### Films that contain gallium: electron affinity, ionisation energy and band gap

The data set covers 16 films that contain gallium. For each of them it gives the electron affinity, ionisation energy and band gap, calculated with optB88-vdW using CP2K. The geometries come from an earlier relaxation with PBEsol.

<table>
<tr><th>crystal</th><th>crystal structure</th><th>film</th><th>electron affinity (eV)</th><th>ionisation energy (eV)</th><th>band gap (eV)</th></tr>
<tr><td>ScGaN2(10-10)</td><td>R-3m</td><td>3.6 Å</td><td>3.78</td><td>4.7</td><td>0.9</td></tr>
<tr><td>Ga3SbAs2(100)</td><td>Imm2</td><td>8.2 Å</td><td>3.95</td><td>4.8</td><td>0.9</td></tr>
<tr><td>Ga3In2As5(11-20)</td><td>R3m</td><td>6.2 Å</td><td>4.63</td><td>5.0</td><td>0.3</td></tr>
<tr><td>GaAs(10-10)</td><td>wurtzite</td><td>13.8 Å</td><td>4.27</td><td>5.0</td><td>0.7</td></tr>
<tr><td>GaBSb2(11-20)</td><td>P3m1</td><td>4.0 Å</td><td>4.30</td><td>5.2</td><td>0.9</td></tr>
<tr><td>AlGa4As3P2(11-20)</td><td>R3m</td><td>5.9 Å</td><td>5.03</td><td>5.4</td><td>0.3</td></tr>
<tr><td>Ga5As4P(11-20)</td><td>R3m</td><td>4.0 Å</td><td>3.82</td><td>5.4</td><td>1.6</td></tr>
<tr><td>Al3GaIn2N6(10-10)</td><td>–</td><td>9 Å, In at the surface</td><td>4.22</td><td>5.4</td><td>1.2</td></tr>
<tr><td>Al3Ga2B5N10(11-20)</td><td>–</td><td>7 Å, Ga at the surface</td><td>3.46</td><td>5.5</td><td>2.0</td></tr>
<tr><td>Ga2Se3(010)</td><td>Cc</td><td>5.8 Å</td><td>4.24</td><td>5.7</td><td>1.4</td></tr>
<tr><td>Ga2PN(11-20)</td><td>R3m</td><td>3.5 Å</td><td>3.55</td><td>5.9</td><td>2.4</td></tr>
<tr><td>Al2GaP3(11-20)</td><td>P3m1</td><td>3.9 Å</td><td>3.86</td><td>6.1</td><td>2.2</td></tr>
<tr><td>Al3GaB2N6(10-10)</td><td>–</td><td>9 Å, B at the surface</td><td>3.15</td><td>6.5</td><td>3.4</td></tr>
<tr><td>GaInS3(11-20)</td><td>R3c</td><td>9.5 Å</td><td>5.67</td><td>6.7</td><td>1.0</td></tr>
<tr><td>LiGaS2(010)</td><td>Pna2_1</td><td>3.9 Å</td><td>3.75</td><td>6.8</td><td>3.0</td></tr>
<tr><td>NbGaO4(001)</td><td>C2/m</td><td>18.9 Å</td><td>3.94</td><td>7.3</td><td>3.3</td></tr>
</table>

Across the table, a higher ionisation energy is mostly found in crystals whose band gap is larger. One exception is Al3Ga2B5N10(11-20): its band gap is larger than that of GaInS3(11-20) (2.0 eV against 1.0 eV), yet its ionisation energy is lower, at 5.5 eV against 6.7 eV. With a band gap of 0.9 eV against 0.3 eV for AlGa4As3P2(11-20), ScGaN2(10-10) has the larger band gap of the two. Here too the tendency fails, since the ionisation energy of ScGaN2(10-10) (4.7 eV) is lower than that of AlGa4As3P2(11-20) (5.4 eV). The 5 crystals that contain arsenic have a mean ionisation energy of 5.1 eV. For the others, the mean is 6.0 eV.